Lattice parameter a and density for a set of crystals of space group P-62m that contain tin

This table covers 14 crystals of space group P-62m that contain tin. For each, it gives the lattice parameter a and density, calculated with PBE in VASP 6.6.1.

| crystal | a (Å) | density (g/cm³) |
|---|---|---|
| Zr10Al3Sn3 | 8.4046 | 6.371 |
| LaPtSn | 7.7258 | 10.355 |
| Zr6Sn2B | 7.6746 | 7.014 |
| NdPtSn | 7.6285 | 10.901 |
| PrPtSn | 7.6161 | 10.816 |
| YGaSn | 7.5956 | 6.468 |
| Hf6Sn2B | 7.5850 | 12.096 |
| LuPtSn | 7.4669 | 12.712 |
| Ti6Sn2B | 7.1619 | 5.812 |
| AlNi6Sn2 | 6.9401 | 8.362 |
| Hf5SnC6 | 6.6847 | 9.995 |
| Ni6Sn2C | 6.5775 | 8.839 |
| Ni6Sn2B | 6.5428 | 8.719 |
| Ni6Sn2P | 6.5203 | 8.480 |

The lattice parameter a is largest for Zr10Al3Sn3, at 8.4046 Å, and smallest for Ni6Sn2P, at 6.5203 Å. We find no clear link between density and lattice parameter a in these crystals. Along Ti6Sn2B 7.1619 Å, Zr6Sn2B 7.6746 Å, Hf6Sn2B 7.5850 Å, the lattice parameter a changes direction. The series differs in one element, which moves down its group. The 4 crystals that contain nickel have a mean lattice parameter a of 6.6452 Å. The others have a mean of 7.5544 Å. PBE tends to overestimate volumes slightly. This makes the densities slightly too low.